## Calculated density and lattice parameter a for crystals of space group P4/mmm that contain sulfur

For 9 crystals of space group P4/mmm that contain sulfur, the table gives the density and lattice parameter a calculated with r2SCAN in GPAW. No calculation is involved in the mean atomic mass, which is taken from the formula.

| crystal | density (g/cm³) | a (Å) | mean atomic mass (u) |
|---|---|---|---|
| Pb2SeS | 7.790 | 4.2951 | 131.36 |
| SnPbSeS | 6.733 | 4.2340 | 109.24 |
| Cd2SeS | 6.459 | 3.9398 | 83.96 |
| CdZnS2 | 5.450 | 3.7361 | 60.48 |
| NaBiS2 | 5.380 | 4.0656 | 74.02 |
| Ge2SeS | 5.110 | 3.8906 | 64.07 |
| BaTiSO2 | 5.089 | 4.1142 | 49.85 |
| GeSnS2 | 4.799 | 3.9699 | 63.86 |
| Na4MnSN2 | 2.824 | 3.7202 | 25.87 |

Lattice parameter a ranges from 3.7202 Å for Na4MnSN2 to 4.2951 Å for Pb2SeS. Where the mean atomic mass is higher, the lattice parameter a tends to be larger too. Cd2SeS and BaTiSO2 go against this tendency. The mean atomic mass of Cd2SeS is higher (83.96 u against 49.85 u), but its lattice parameter a is smaller (3.9398 Å against 4.1142 Å).